The table below lists outward shift of the neighbours and gap between filled and empty levels for 9 lead vacancies in crystals that contain lead, all calculated with PBE in CP2K 2026.2.

```
crystal,crystal structure,defect,mean outward shift of neighbours (Å),gap between filled and empty levels (eV)
ZrTiPb2O6,Pmm2,"Pb vacancy, cell of 29 atoms",0.22,0.97
WMoPb2O8,I-4,"Pb vacancy (site 2 of 2), cell of 23 atoms",0.25,0.48
Ti2SnPb3O9,Pm,"Pb vacancy (site 3 of 3), cell of 29 atoms",0.22,0.47
Au2Pb,cubic Laves,"Pb vacancy, cell of 23 atoms",-0.08,0.00
PbTe,rock salt,"Pb vacancy, cell of 31 atoms",0.03,0.00
PbS,rock salt,"Pb vacancy, cell of 31 atoms",0.08,0.00
Pb3TeSeS,P3m1,"Pb vacancy (next to 3 S and 3 Se), cell of 23 atoms",0.17,0.00
MgPb3Se4,R-3m,"Pb vacancy (site 2 of 2), cell of 31 atoms",0.05,0.00
SnPbSeS,Pmm2,"Pb vacancy, cell of 31 atoms",0.00,0.00
```

Crystals with a larger outward shift of the neighbours mostly have a larger gap between filled and empty levels as well, though not in every case. Compare the Pb vacancy in WMoPb2O8 with the Pb vacancy in ZrTiPb2O6: the Pb vacancy in WMoPb2O8 has the larger outward shift of the neighbours, 0.25 Å against 0.22 Å, while its gap between filled and empty levels of 0.48 eV is smaller than the 0.97 eV of the Pb vacancy in ZrTiPb2O6. The 3 crystals that contain oxygen have a mean outward shift of the neighbours of 0.23 Å, the others one of 0.04 Å.